Computed band gap, ionisation energy and electron affinity for single layers

The table lists the band gap, ionisation energy and electron affinity of 10 single layers, calculated with PBE in GPAW. The geometries came from an earlier relaxation with PBE+D3(BJ).

```
crystal      band gap (eV)  ionisation energy (eV)  electron affinity (eV)
NaLiNb2Br12            1.5                   6.691                   5.215
SnS2                   1.6                   6.759                   5.185
NiBr2                  0.8                   5.903                   5.096
SnSe2                  0.8                   5.783                   4.976
BiSbSe2I2              1.5                   5.981                   4.466
CrSiTe3                0.4                   4.852                   4.453
InSe                   1.7                   5.777                   4.075
Cu2WS4                 1.6                   5.666                   4.059
AlCuI4                 0.4                   4.231                   3.829
MnPbI2Cl2              2.2                   5.760                   3.582
```

Across the table, the ionisation energy ranged from 4.231 eV for AlCuI4 to 6.759 eV for SnS2. A higher ionisation energy tended to go with a larger electron affinity. Against this, MnPbI2Cl2 had a higher ionisation energy than CrSiTe3 (5.760 eV and 4.852 eV), while its electron affinity was smaller (3.582 eV and 4.453 eV). SnSe2 and MnPbI2Cl2 had nearly the same ionisation energy (5.783 eV and 5.760 eV) but clearly different electron affinities (4.976 eV and 3.582 eV).